The densities of states near the Fermi level of crystals that contain palladium

This table gives the densities of states near the Fermi level for 9 crystals that contain palladium. The values come from calculations with rSCAN, done in GPAW. The structures used here come from an earlier relaxation with PBEsol. Unlike the other columns, the mean atomic mass comes from the formula alone.

```
crystal             mean atomic mass (u)  DOS within 0.2 eV of the Fermi level (states/eV per atom)
TiPd (CsCl type)                    77.1                                                       1.42
AgAuPdSn (Pmn2_1)                  132.5                                                       0.38
Li4NiPdAs4 (C2/m)                   49.3                                                       0.17
ScAlPd2 (Heusler)                   71.2                                                       0.45
Li2InPd (F-43m)                     58.8                                                       0.35
HfAlPd2 (Heusler)                  104.6                                                       0.55
Ni2Pd (CdI2 type)                   74.6                                                       1.24
Au3Pd (Cu3Au type)                 174.3                                                       0.33
CoPd (CsCl type)                    82.7                                                       0.82
```

The density of states near the Fermi level of TiPd is 1.42 states/eV per atom, the highest in the table. The density of states near the Fermi level of Li4NiPdAs4 is 0.17 states/eV per atom, the lowest. The density of states near the Fermi level does not follow the mean atomic mass in any clear way in this table.